The following table summarises calculated longitudinal speed of sound and shear modulus for 6 crystals that contain lanthanum, obtained with optB88-vdW in SIESTA.

```
crystal         structure  longitudinal speed of sound (km/s)  shear modulus (GPa)
LaCd            CsCl type                                3.33                18.85
LaIn            CsCl type                                3.37                19.18
LaAg            CsCl type                                3.38                17.51
LaS             rock salt                                4.98                40.48
La2PN              P4/mmm                                5.26                54.64
LaGaO3   cubic perovskite                                6.78               108.18
```

Sorting the crystals by shear modulus reveals a general tendency for the longitudinal speed of sound to be higher where the shear modulus is higher. Comparing LaCd with LaAg shows a departure from the tendency: LaCd has the higher shear modulus (18.85 GPa versus 17.51 GPa) but the lower longitudinal speed of sound (3.33 km/s versus 3.38 km/s).